The table below collects the electron affinity, band gap and ionisation energy of 9 films that contain fluorine, all of which were calculated with PBE0@PBE in GPAW 26.7.0. The calculations start from crystal structures that had already been relaxed with PBEsol.

```
crystal         crystal structure    film  electron affinity (eV)  band gap (eV)  ionisation energy (eV)
CaF2(001)                    Pnma   3.5 Å                   0.979          10.30                  11.276
NaPF6(001)                  Fm-3m   3.9 Å                   1.260          10.15                  11.408
SrF2(001)                    Pnma  11.1 Å                   0.624           8.82                   9.444
BaCaF4(11-20)                R-3m   4.1 Å                   0.590           8.45                   9.038
CaZnF4(010)                  Cmmm   7.1 Å                   2.402           8.10                  10.506
BaZnF4(110)                Cmc2_1   4.0 Å                   1.174           8.09                   9.263
Ca2PbF6(10-10)              P-3m1  10.3 Å                   1.340           6.78                   8.119
LiSbBr2F2(100)             Pmn2_1   3.9 Å                   3.011           4.84                   7.852
BaLiTeF(100)               P4/nmm   6.7 Å                   1.708           3.04                   4.752
```

In most cases, a crystal whose band gap is larger than that of another has the smaller electron affinity of the two, though some pairs depart from this pattern. CaF2(001) runs against this tendency: its band gap of 10.30 eV is larger than that of BaCaF4(11-20) (8.45 eV), yet its electron affinity, 0.979 eV, is larger than the 0.590 eV found for BaCaF4(11-20).

Of all the crystals listed, LiSbBr2F2(100) shows the largest electron affinity (3.011 eV), while the smallest electron affinity belongs to BaCaF4(11-20) (0.590 eV). A close match in band gap does not guarantee a similar electron affinity: CaZnF4(010) and BaZnF4(110), with 8.10 eV and 8.09 eV, have an electron affinity of 2.402 eV and 1.174 eV respectively.